Volume per atom and elastic constant C12 of crystals of four elements

Listed below are 11 crystals of four elements with their volume per atom and elastic constant C12, as calculated with Stillinger-Weber in LAMMPS.

```
crystal     structure  volume per atom (Å³)  C12 (GPa)
CdHg4Te4Se        I-4                32.577      33.20
Zn2CdHgTe4       P3m1                30.950      37.86
Cd2HgTe2S        P3m1                30.661      32.38
Hg5Te2Se2S        R3m                29.552      37.74
Cd4TeSe2S       P-42m                28.429      36.56
Zn3Hg5Se7S        R3m                25.594      46.45
Zn4Te2SeS        P3m1                24.931      75.32
Zn3Hg2Se4S        R3m                24.255      48.91
Zn4TeSe2S         I-4                23.543      59.85
Zn6TeSeS4        P3m1                22.024      84.81
Zn4Hg2SeS5       P3m1                21.831      63.06
```

Of the crystals listed, Zn6TeSeS4 had the highest elastic constant C12, 84.81 GPa, and Cd2HgTe2S had the lowest elastic constant C12, 32.38 GPa. A larger volume per atom mostly went together with a lower elastic constant C12. Not every crystal followed this tendency. Zn2CdHgTe4, with a volume per atom of 30.950 Å³, had a larger volume per atom than Cd4TeSe2S (28.429 Å³), yet its elastic constant C12 of 37.86 GPa was higher than the 36.56 GPa of Cd4TeSe2S.